Crystals of space group P6/mmm compared by volume per atom and density

Using VASP 6.6.1 at the PBE level, we computed the volume per atom and density of 9 crystals of space group P6/mmm. The table collects these results. The mean atomic mass is included for comparison. It is taken from the formula and does not depend on the calculations.

```
crystal,volume per atom (Å³),density (g/cm³),mean atomic mass (u)
Mo2S,16.05,7.7,75
AgB,14.64,6.7,59
Nb2SiN,17.22,5.5,57
NbFe2N3,12.82,5.3,41
As3Te,30.61,4.8,88
Si4Se3,20.22,4.1,50
ZnBe4Se,12.26,4.1,30
LuY3O2,37.00,3.5,79
Be2CoO3,13.69,2.5,21
```

Compare the mean atomic mass with the volume per atom: where one is higher, the other is usually larger too. A counterexample is found in Mo2S and Si4Se3: 75 u against 50 u in mean atomic mass, so Mo2S has the higher mean atomic mass, but 16.05 Å³ against 20.22 Å³ in volume per atom, so its volume per atom is smaller.